### Band gap, ionisation energy and electron affinity of sheets that contain platinum

For 7 sheets that contain platinum, the table gives the band gap, ionisation energy and electron affinity that rev-vdW-DF2 calculations in CP2K yield. A relaxation with PBE+D3(BJ) precedes these calculations and supplies the structures.

```
crystal	form	band gap (eV)	ionisation energy (eV)	electron affinity (eV)
HfPtS4	single layer	0.9	6.1	5.2
PtS2	3 layers	0.6	5.5	4.9
Pt2SnSe6	2 layers	0.8	5.5	4.7
PtSe2	2 layers	0.2	4.9	4.7
Pt3SnSe6S2	single layer	0.9	5.6	4.7
PtSn2Se4S2	single layer	1.0	5.9	4.9
PtSnSe4	single layer	0.9	5.6	4.8
```

The lowest ionisation energy belongs to PtSe2 (4.9 eV), the highest ionisation energy to HfPtS4 (6.1 eV). In most cases, a crystal with a larger band gap also shows a higher ionisation energy. PtSn2Se4S2 runs against this tendency: its band gap is larger than that of HfPtS4 (1.0 eV against 0.9 eV), yet its ionisation energy is lower (5.9 eV against 6.1 eV).